## Formation energy and lattice parameter a for crystals of space group I4_1md that contain nitrogen

Here we collect 7 crystals of space group I4_1md that contain nitrogen. For each one the table gives the formation energy and lattice parameter a, calculated with r2SCAN using the unnamed plane-wave code.

| crystal | formation energy (eV/atom) | a (Å) |
|---|---|---|
| WMoN | -0.2247 | 4.273 |
| ZrNbCN | -1.2412 | 4.540 |
| TiWN | -0.8389 | 4.240 |
| TaN | -1.2955 | 2.901 |
| TiNbCN | -1.2599 | 4.363 |
| TiMoN | -0.9127 | 4.227 |
| VMoN | -0.6756 | 4.153 |

Among these crystals, ZrNbCN has the largest lattice parameter a (4.540 Å) and TaN the smallest (2.901 Å). Sorting by lattice parameter a does not bring any clear order into formation energy for this set. WMoN and TiWN have nearly the same lattice parameter a (4.273 Å and 4.240 Å), but their formation energy differs clearly: -0.2247 eV/atom against -0.8389 eV/atom.